Calculated density of states near the Fermi level, change in volume per atom and distance to the site's neighbours for point defects in crystals that contain platinum

Here we compare density of states near the Fermi level, change in volume per atom and distance to the site's neighbours for 8 point defects in crystals that contain platinum. The values come from calculations with PBE+D3(BJ), run in the unnamed code.

| crystal | crystal structure | defect | DOS within 0.4 eV of the Fermi level (states/eV per atom) | change in volume (%) | mean distance to neighbours (Å) |
|---|---|---|---|---|---|
| PtSeS | P3m1 | 25% Cl | 0.323 | 3.71 | 2.5846 |
| Pt2Se3S | P3m1 | 16.7% Sb | 0.277 | 1.40 | 2.6176 |
| Pt3SnSe6S2 | P3m1 | As-doped, cell of 48 atoms | 0.212 | -0.32 | 2.5160 |
| VPtTe2Se2 | Pm | P-doped, cell of 24 atoms | 0.483 | -0.52 | 2.4400 |
| Pt2TeSeS2 | Pm | 12.5% As | 0.232 | -0.71 | 2.5067 |
| TiPtS4 | P-3m1 | Ga-doped, cell of 24 atoms | 0.182 | -0.96 | 2.4625 |
| TaPt3Se6S2 | Pm | P-doped, cell of 36 atoms | 0.250 | -1.47 | 2.4355 |
| PtSnTe4 | P2/m | Ga-doped, cell of 24 atoms | 0.378 | -1.69 | 2.8530 |

In this table, distance to the site's neighbours and change in volume per atom show no clear relation. At the top of the range is PtSeS with 25% Cl, with the largest change in volume per atom: 3.71 %. At the bottom is Ga-doped PtSnTe4, with -1.69 %.